In what follows, 14 films with (001) faces are compared by their density of states near the Fermi level and maximum atomic spin moment, all calculated with LDA in FLEUR. The structures used here had been relaxed beforehand with PBE.

| crystal | crystal structure | film | DOS within 0.2 eV of the Fermi level (states/eV per atom) | max. spin moment of an atom (μB) |
|---|---|---|---|---|
| Fe2Ag3(001) | – | 10 Å, Fe at the surface | 1.340 | 3.057 |
| Fe2CoNi(001) | Cmcm | 8.2 Å | 1.045 | 2.832 |
| Fe(001) | fcc | 8.7 Å | 1.027 | 2.599 |
| Ti2Fe(001) | – | 12 Å, Fe at the surface | 1.877 | 2.226 |
| MnGaGe(001) | P4/nmm | 17.6 Å | 0.645 | 2.124 |
| Co2Pd3(001) | – | 10 Å, Co at the surface | 1.452 | 2.051 |
| Cr3SbP2(001) | – | 9 Å, Sb at the surface | 0.952 | 1.467 |
| Cr5Co2(001) | – | 10 Å, Co at the surface | 1.148 | 0.930 |
| Ni2Pt3(001) | – | 10 Å, Ni at the surface | 1.881 | 0.837 |
| Ni(001) | fcc | 10.5 Å | 1.812 | 0.729 |
| Ni2Ag3(001) | – | 10 Å, Ni at the surface | 1.699 | 0.555 |
| Cr5Ni2(001) | – | 10 Å, Ni at the surface | 1.336 | 0.000 |
| Ti3Al2Cu(001) | P2/m | 20.4 Å | 1.192 | 0.000 |
| InNi2(001) | – | 7 Å, Ni at the surface | 1.188 | 0.000 |

For the 4 crystals that contain iron, the maximum atomic spin moment averages 2.679 μB, whereas the other crystals average 0.869 μB. Here the maximum atomic spin moment and the density of states near the Fermi level appear to vary independently of each other.